**Calculated mean nearest-neighbour distance, formation energy and maximum atomic spin moment of crystals of space group P3m1**

The following data cover 8 crystals of space group P3m1. For each crystal they give the mean nearest-neighbour distance, formation energy and maximum atomic spin moment, calculated with PBEsol in the unnamed code.

| crystal | mean nearest-neighbour distance (Å) | formation energy (eV/atom) | max. spin moment of an atom (μB) |
|---|---|---|---|
| CoRu | 2.50 | 0.1292 | 1.433 |
| ZnCd2CuO4 | 2.03 | -0.9029 | 0.313 |
| Mg3MnZn2O6 | 1.98 | -2.0068 | 3.814 |
| Mg4Zn3NiO8 | 1.96 | -1.9079 | 1.488 |
| MnZn5Cd2O8 | 2.00 | -1.2914 | 3.754 |
| Zr3CrMo2N6 | 2.18 | -0.9761 | 1.711 |
| Co5Ir5Ru2 | 2.53 | 0.0857 | 1.604 |
| Zr3VMo2N6 | 2.18 | -1.0767 | 0.199 |

The data show a tendency for the mean nearest-neighbour distance and the formation energy to move together. A crystal with a larger mean nearest-neighbour distance mostly has a higher formation energy. One exception concerns Zr3VMo2N6 and ZnCd2CuO4. Of the two, Zr3VMo2N6 has the larger mean nearest-neighbour distance, at 2.18 Å compared with 2.03 Å. Its formation energy of -1.0767 eV/atom is nevertheless lower than the -0.9029 eV/atom found for ZnCd2CuO4.